Calculated net spin moment per atom and density of crystals that contain lutetium

VASP calculations with PBEsol gave the net spin moment per atom and density of the 7 crystals that contain lutetium tabulated below.

\begin{tabular}{lrrr}
\hline
crystal & structure & net moment per atom (μB) & density (g/cm³) \\
\hline
Lu2TiNbO7 & Cm & 0.09 & 6.240 \\
LuTiAl2O6 & P4/mmm & 0.10 & 6.496 \\
CaLu2CrO6 & R-3 & 0.20 & 7.223 \\
LuNi5 & P6/mmm & 0.22 & 10.169 \\
LuCrO3 & Pnma & 0.60 & 8.852 \\
LuFe2 & cubic Laves & 0.94 & 11.051 \\
GdLuTe2 & R-3m & 1.71 & 8.812 \\
\hline
\end{tabular}

A higher density tends to go with a larger net spin moment per atom. The tendency fails for LuNi5 compared with GdLuTe2: density 10.169 g/cm³ against 8.812 g/cm³, yet net spin moment per atom 0.22 μB against 1.71 μB, so its net spin moment per atom is smaller despite its higher density. Similar density does not imply similar net spin moment per atom: LuCrO3 and GdLuTe2 have 8.852 g/cm³ and 8.812 g/cm³ but 0.60 μB and 1.71 μB. Of these crystals, LuFe2 has the highest density, at 11.051 g/cm³, and Lu2TiNbO7 the lowest density, at 6.240 g/cm³. The 4 crystals that contain oxygen have a mean density of 7.203 g/cm³, the others one of 10.011 g/cm³.